Density of states near the Fermi level, degree of spin polarisation near the Fermi level and volume per atom of crystals that contain iron

With PBEsol in VASP, the density of states near the Fermi level, degree of spin polarisation near the Fermi level and volume per atom were calculated for 7 crystals that contain iron. The results are listed in the table. Unlike the other columns, the mean atomic mass is taken from the formula. No calculation is needed for it.

| crystal | structure | DOS within 0.2 eV of the Fermi level (states/eV per atom) | degree of spin polarisation (%) | volume per atom (Å³) | mean atomic mass (u) |
|---|---|---|---|---|---|
| FeO | P4_2/mmc | 0.98 | 69.56 | 9.720 | 35.9 |
| ScFe2BiO6 | C2/m | 0.55 | 50.00 | 10.425 | 46.2 |
| MnFe2 | Cmme | 1.28 | 47.31 | 10.741 | 55.5 |
| GaFe | P2_13 | 0.82 | 39.41 | 12.565 | 62.8 |
| Fe2Co | I4/mmm | 1.72 | 35.65 | 10.442 | 56.9 |
| Fe3Mo | P6_3/mmc | 1.21 | 23.42 | 11.180 | 65.9 |
| MnFe3CoNi | Amm2 | 1.48 | 10.84 | 10.843 | 56.7 |

Of all entries, the degree of spin polarisation near the Fermi level of FeO is highest (69.56 %). That of MnFe3CoNi is lowest (10.84 %). In most cases, a higher degree of spin polarisation near the Fermi level goes with a lower mean atomic mass. Exceptions may occur. Against this tendency, the mean atomic mass of GaFe (62.8 u) is higher than that of MnFe3CoNi (56.7 u), although GaFe has a higher degree of spin polarisation near the Fermi level (39.41 % against 10.84 %).